The table lists the formation energy, Young's modulus, elastic constant C33 and elastic constant C44 of 11 crystals of space group R3m, as calculated with PET-OMAD-S in UPET 0.3.1.

```
crystal      formation energy (eV/atom)  Young's modulus (GPa)  C33 (GPa)  C44 (GPa)
Li4Au2GePb                        −0.45                  56.36      108.2       20.2
Hf3Ta2Nb2N7                       −1.48                 359.57      389.9      206.7
Al2CS                             −0.45                 152.52      177.7       47.2
Hf2TiMoN4                         −1.51                 289.83      347.3      166.8
BeHg3SeS3                         −0.30                  40.62      127.4       15.5
AlInB2N4                          −0.49                 174.03      600.7       77.8
Hf2Ti2C3N                         −1.22                 422.24      444.0      189.4
GePbTeSe                          −0.29                  57.44       56.1       28.4
Ga3In2Sb5                         −0.09                  57.86       88.0       19.9
Ga5As2PN2                         −0.17                 105.03      196.1       39.7
ScAl2InN4                         −1.06                 331.48      480.5      109.6
```

The highest formation energy in the table is found for Ga3In2Sb5 (−0.09 eV/atom), the lowest for Hf2TiMoN4 (−1.51 eV/atom). Where the formation energy is higher, the elastic constant C44 is usually lower. One exception is given by Ga5As2PN2 and Li4Au2GePb, with values of formation energy of −0.17 eV/atom and −0.45 eV/atom and values of elastic constant C44 of 39.7 GPa and 20.2 GPa. Here the crystal with the higher formation energy, Ga5As2PN2, has the higher elastic constant C44. Averaged over the 3 crystals that contain hafnium, the formation energy is −1.40 eV/atom. The remaining crystals average −0.41 eV/atom.